Minimum direct gaps for crystals that contain phosphorus

For 12 crystals that contain phosphorus, the table shows minimum direct gaps. These are results of rSCAN calculations run in GPAW. Geometries come from an earlier relaxation with r2SCAN. The column of mean atomic mass needs no calculation, only the formula.

```
crystal            minimum direct gap (eV)  mean atomic mass (u)
AlIn2AsP2 (Imm2)                      1.47                 65.58
Al2GaP2N (P3m1)                       0.58                 33.27
BeIn2P2S (P-6m2)                      0.77                 55.44
In5As3P2 (Imm2)                       0.35                 86.08
In4AsP3 (P-43m)                       0.73                 78.39
In2AsP (R3m)                          0.43                 83.88
Al2GaAsP2 (Imm2)                      1.98                 43.43
GaIn5As3P3 (P3m1)                     0.35                 80.13
GaIn2P3 (Imm2)                        1.25                 65.38
AgPSe2 (C2/m)                         0.30                 74.20
Al2GaInP4 (P3m1)                      1.51                 45.30
Ga5As2P3 (C2)                         1.81                 59.14
```

As a rule, though with exceptions, a crystal with a larger minimum direct gap here has a lower mean atomic mass. Not every pair follows the tendency. AlIn2AsP2 has a larger minimum direct gap than Al2GaP2N (1.47 eV and 0.58 eV), but its mean atomic mass is higher (65.58 u and 33.27 u). Al2GaAsP2 has the largest minimum direct gap in the table, at 1.98 eV, and AgPSe2 the smallest, at 0.30 eV. Some of these crystals exist only on paper. Calculations of this sort do not show whether they can all be made.